This table brings together the band gaps of 9 crystals that contain tin. The numbers come from calculations with MS2 in VASP. Before these calculations, all structures had been relaxed with r2SCAN. Mean atomic masses are included for reference. They come from the formulas, not from the calculations.

| crystal | structure | band gap (eV) | mean atomic mass (u) |
|---|---|---|---|
| PtSn4 | Ccce | 0.00 | 134 |
| TiSnSe4 | Imma | 0.00 | 80 |
| Ni2CuSn3 | R-3c | 0.00 | 90 |
| Ge3Sn3N8 | R-3m | 0.72 | 49 |
| ZrHfSn2S8 | C222 | 1.27 | 64 |
| Mg2GeSnS6 | R3 | 1.55 | 43 |
| HfSnO4 | Cmmm | 2.71 | 60 |
| ZrSi4Ge2SnO16 | Cm | 3.03 | 30 |
| Si4GeSnO12 | C2 | 4.25 | 28 |

- The 3 crystals that contain oxygen have a mean band gap of 3.33 eV, compared with 0.59 eV for the rest.
- Sorting the table by mean atomic mass shows that the band gap mostly goes the other way, so a higher mean atomic mass tends to go with a smaller band gap.
- Compare ZrHfSn2S8 with Ge3Sn3N8: the mean atomic mass is higher for ZrHfSn2S8 (64 u against 49 u), while the band gap is larger (1.27 eV against 0.72 eV).